We calculated the substitution energy and density of states near the Fermi level of 8 bismuth-doped crystals with r2SCAN, using GPAW 26.7.0, and collected the results in the table below.

```
crystal  crystal structure                      defect  substitution energy (eV)  DOS within 0.4 eV of the Fermi level (states/eV per atom)
Li3Zn                Fm-3m  Bi-doped, cell of 32 atoms                      -1.9                                                      0.376
AuSb2                 Pa-3  Bi-doped, cell of 24 atoms                       0.1                                                      0.395
Cu3AsS4              I-42m  Bi-doped, cell of 32 atoms                       0.3                                                      0.337
Ge                   Pm-3m  Bi-doped, cell of 32 atoms                       0.7                                                      0.449
Si3Sn2C               P3m1  Bi-doped, cell of 24 atoms                       1.7                                                      0.191
Si2GeC                P3m1  Bi-doped, cell of 36 atoms                       2.9                                                      0.208
Ti3NbO8               Pmm2  Bi-doped, cell of 24 atoms                       5.2                                                      0.314
TaN                WC type  Bi-doped, cell of 36 atoms                       7.3                                                      0.076
```

The highest substitution energy belongs to Bi-doped TaN (7.3 eV), the lowest substitution energy to Bi-doped Li3Zn (-1.9 eV). Ordering the crystals by rising density of states near the Fermi level puts them roughly in order of falling substitution energy. Bi-doped Ge and Bi-doped Li3Zn go against this. Bi-doped Ge has the higher density of states near the Fermi level (0.449 states/eV per atom against 0.376 states/eV per atom), yet its substitution energy is higher (0.7 eV against -1.9 eV). Bi-doped Ti3NbO8 and Bi-doped Si3Sn2C break the pattern too. With 0.314 states/eV per atom, Bi-doped Ti3NbO8 has the higher density of states near the Fermi level of the two, while Bi-doped Si3Sn2C has 0.191 states/eV per atom. Even so, Bi-doped Ti3NbO8 has the higher substitution energy: 5.2 eV, compared with 1.7 eV for Bi-doped Si3Sn2C. These energies are for neutral defects, taking the pure elements as the source and sink of atoms.